# A table of computed minimum direct gap, ionisation energy and electron affinity for films with (0001) faces

Computed values of the minimum direct gap, ionisation energy and electron affinity are given for 9 films with (0001) faces. We used PBE+D3 within GPAW 26.7.0. We used structures relaxed previously with PBE.

```
crystal           crystal structure                    film  minimum direct gap (eV)  ionisation energy (eV)  electron affinity (eV)
K3P(0001)                  P6_3/mmc                  15.2 Å                     0.34                     2.1                    1.86
Ge3N4(0001)                       –   8 Å, N at the surface                     0.64                     5.8                    5.13
Ge15Sb2N18(0001)                  –  8 Å, Sb at the surface                     0.72                     4.9                    4.20
Ge15P2N18(0001)                   –   8 Å, P at the surface                     0.92                     5.6                    4.64
Ge15As2N18(0001)                  –  8 Å, As at the surface                     0.94                     5.3                    4.47
In2O3(0001)                    R-3c                   4.9 Å                     1.15                     5.6                    4.48
Si3N4(0001)                  P6_3/m                   4.4 Å                     1.30                     5.7                    4.48
AlGaO3(0001)                    R-3                   8.9 Å                     3.45                     6.6                    3.17
Al2O3(0001)                    R-3c                  13.1 Å                     4.76                     6.5                    1.75
```

We observe a positive trend between the minimum direct gap and the ionisation energy. Exceptions may occur. Ge15As2N18(0001) and Ge3N4(0001) form an exception. Ge15As2N18(0001) leads in minimum direct gap, with 0.94 eV against 0.64 eV. Its ionisation energy is lower nonetheless, with 5.3 eV against 5.8 eV. We separate the 3 crystals that contain oxygen from the rest. Their mean minimum direct gap is 3.12 eV, against 0.81 eV for the others.